### Calculated shear modulus, mean nearest-neighbour distance and bulk modulus of crystals of space group R3

The table below lists the shear modulus, mean nearest-neighbour distance and bulk modulus of 7 crystals of space group R3. I calculated all values with PET-MAD-S 1.6 in UPET.

| crystal | shear modulus (GPa) | mean nearest-neighbour distance (Å) | bulk modulus (GPa) |
|---|---|---|---|
| Li2ZrWO6 | 77.23 | 1.9426 | 117.9 |
| Ca4Si6BC | 35.82 | 2.3132 | 77.4 |
| GePb6C5 | 40.81 | 2.3510 | 70.5 |
| Ga3Pd4Si | 48.67 | 2.5183 | 139.1 |
| Ag3SCl | 7.95 | 2.5445 | 41.1 |
| Pt4Pb7Sb | 12.72 | 2.7428 | 76.0 |
| K3SI | 6.03 | 3.1594 | 12.5 |

Of all entries, K3SI has the largest mean nearest-neighbour distance, at 3.1594 Å, and Li2ZrWO6 the smallest, at 1.9426 Å. I see a tendency for mean nearest-neighbour distance and shear modulus to move in opposite directions, with some exceptions.

There are exceptions, such as Ga3Pd4Si and Ca4Si6BC: Ga3Pd4Si has the larger mean nearest-neighbour distance (2.5183 Å against 2.3132 Å), yet its shear modulus is higher (48.67 GPa against 35.82 GPa). I find Ga3Pd4Si and Ag3SCl nearly matched in mean nearest-neighbour distance (2.5183 Å, 2.5445 Å), while their shear modulus values (48.67 GPa, 7.95 GPa) are clearly different.